## Crystals of space group Fm-3m and their computed formation energy, density and lattice parameter a

The formation energy, density and lattice parameter a shown in the table for 11 crystals of space group Fm-3m are not measured but computed, using optB86b-vdW as implemented in VASP. Unlike the other columns, the mean atomic mass is not computed from the calculations. It is fixed by the formula alone.

| crystal | formation energy (eV/atom) | density (g/cm³) | mean atomic mass (u) | a (Å) |
|---|---|---|---|---|
| TiSnH6 | 0.38 | 2.65 | 21.58 | 7.563 |
| AlRu7 | 0.03 | 11.20 | 91.81 | 7.581 |
| AlIr7 | -0.22 | 19.96 | 171.57 | 7.701 |
| AlRh7 | -0.26 | 11.32 | 93.42 | 7.597 |
| AlPt7 | -0.34 | 19.06 | 174.07 | 7.858 |
| TiSnBr6 | -1.14 | 3.38 | 80.75 | 10.831 |
| TiSnCl6 | -1.40 | 2.34 | 47.41 | 10.246 |
| Ba2RuBO6 | -1.87 | 7.07 | 48.25 | 7.684 |
| Ba2TlRuO6 | -1.90 | 7.71 | 67.61 | 8.351 |
| Ba2AlRuO6 | -2.54 | 6.73 | 49.87 | 7.896 |
| TiSnF6 | -3.06 | 3.00 | 35.07 | 8.529 |

Crystals with a higher formation energy tend to have a smaller lattice parameter a, although this is a tendency rather than a strict rule. A counterexample is provided by TiSnBr6, whose formation energy of -1.14 eV/atom is higher than the -2.54 eV/atom of Ba2AlRuO6, while its lattice parameter a (10.831 Å) is nevertheless larger than the 7.896 Å of Ba2AlRuO6. AlPt7 and Ba2RuBO6 also do not follow the pattern, since AlPt7 has the higher formation energy of the two, -0.34 eV/atom to -1.87 eV/atom, while its lattice parameter a of 7.858 Å is larger than the 7.684 Å of Ba2RuBO6. A mean formation energy of -2.10 eV/atom is found for the 3 crystals that contain oxygen, against -0.75 eV/atom for all the rest. The formation energy ranges from -3.06 eV/atom for TiSnF6 up to 0.38 eV/atom for TiSnH6, so these two crystals mark the lowest and the highest formation energy in the table.